Minimum direct gaps across crystals that contain germanium

We calculate the minimum direct gaps of 16 crystals that contain germanium with AM05, running Quantum ESPRESSO 7.5, and collect the results in this table. A prior relaxation with PBEsol provides the crystal structures for these calculations. We derive the mean atomic mass from the chemical formula, not from the calculations.

| crystal | structure | minimum direct gap (eV) | mean atomic mass (u) |
|---|---|---|---|
| Hf5GeN8 | F-43m | 0.7 | 77 |
| Hf3Ge3N8 | Pm | 1.6 | 62 |
| Si3Ge5 | P3m1 | 0.3 | 56 |
| GeSn5N8 | F-43m | 0.4 | 56 |
| HfGeO4 | Pmn2_1 | 2.1 | 53 |
| Si5Ge3 | P-43m | 0.4 | 45 |
| Si3Ge | R3m | 1.1 | 39 |
| GeO2 | P3_221 | 3.3 | 35 |
| GeO2 | P3_121 | 3.3 | 35 |
| TiGeO4 | Pmn2_1 | 1.6 | 31 |
| Ti2GeO6 | C2 | 3.9 | 29 |
| ZrSi2GeO8 | I-4 | 2.4 | 29 |
| Mg2GeO4 | spinel | 3.3 | 26 |
| Si3GeO8 | C2 | 4.8 | 24 |
| Si5GeN8 | F-43m | 3.5 | 23 |
| GeC3O8 | C2 | 4.2 | 20 |

Si3GeO8 has the largest minimum direct gap in the table, at 4.8 eV, and Si3Ge5 has the smallest, at 0.3 eV. As a rule, though not without exceptions, the mean atomic mass is lower where the minimum direct gap is larger. The tendency does not hold for Hf3Ge3N8 and Si5Ge3. Although Hf3Ge3N8 has a larger minimum direct gap (1.6 eV, against 0.4 eV for Si5Ge3), its mean atomic mass of 62 u is higher than the 45 u of Si5Ge3.